### Films that contain barium: mean nearest-neighbour distance, surface energy and density of states near the Fermi level

We calculate the mean nearest-neighbour distance, surface energy and density of states near the Fermi level of 9 films that contain barium with r2SCAN in the unnamed plane-wave code, and the following table reports the results.

\begin{tabular}{lrrrrr}
\hline
crystal & crystal structure & film & mean nearest-neighbour distance (Å) & surface energy (J/m²) & DOS within 0.2 eV of the Fermi level (states/eV per atom) \\
\hline
BaCa5(100) & C2/m & 9.8 Å & 3.895 & 0.46 & 1.54 \\
Ba2MoO4(001) & I4/mmm & 20.2 Å & 2.234 & 0.50 & 0.43 \\
BaRu2O6(11-20) & P-31m & 10.6 Å & 1.952 & 0.58 & 0.50 \\
BaIrGe(100) & P4/nmm & 10.5 Å & 2.674 & 0.79 & 0.57 \\
BaMg2Ge2(100) & I4/mmm & 4.6 Å & 2.732 & 0.82 & 0.30 \\
BaHfAs2(11-20) & R-3m & 6.0 Å & 2.788 & 0.93 & 0.53 \\
BaPt4Si4(001) & I4/m & 6.9 Å & 2.473 & 1.13 & 0.43 \\
Ba2PdO3(100) & Immm & 9.7 Å & 2.196 & 1.25 & 0.26 \\
Ba2CuO3(100) & Immm & 9.4 Å & 2.138 & 1.32 & 0.24 \\
\hline
\end{tabular}

BaCa5(100) shows the highest density of states near the Fermi level in the table (1.54 states/eV per atom), while Ba2CuO3(100) shows the lowest (0.24 states/eV per atom). As a rule, though not without exception, the crystals with the higher density of states near the Fermi level show the lower surface energy. Compare BaHfAs2(11-20) with Ba2MoO4(001). The density of states near the Fermi level of BaHfAs2(11-20) is higher (0.53 states/eV per atom against 0.43 states/eV per atom), while its surface energy is higher (0.93 J/m² against 0.50 J/m²).